**Computed values of electron affinity and minimum direct gap for films with (110) faces**

The table lists the electron affinity and minimum direct gap of 6 films with (110) faces, all calculated with PBE0@PBE in GPAW. Structural relaxation had been done beforehand with r2SCAN.

| crystal | crystal structure | film | electron affinity (eV) | minimum direct gap (eV) |
|---|---|---|---|---|
| SiO2(110) | I-42d | 8.8 Å | 3.49 | 6.4 |
| RbBr(110) | rock salt | 12.4 Å | 1.12 | 5.6 |
| GeO2(110) | I-42d | 7.2 Å | 4.85 | 5.0 |
| AgGaS2(110) | I-42d | 6.1 Å | 3.39 | 3.8 |
| SiGe(110) | zinc blende | 3.9 Å, H-capped | 2.17 | 3.5 |
| MgTe(110) | rock salt | 12.5 Å | 3.66 | 2.0 |

In this set of crystals, the minimum direct gap gave no clear indication of the electron affinity. No crystal in the table had a minimum direct gap above that of SiO2(110), which was 6.4 eV, or below that of MgTe(110), which was 2.0 eV.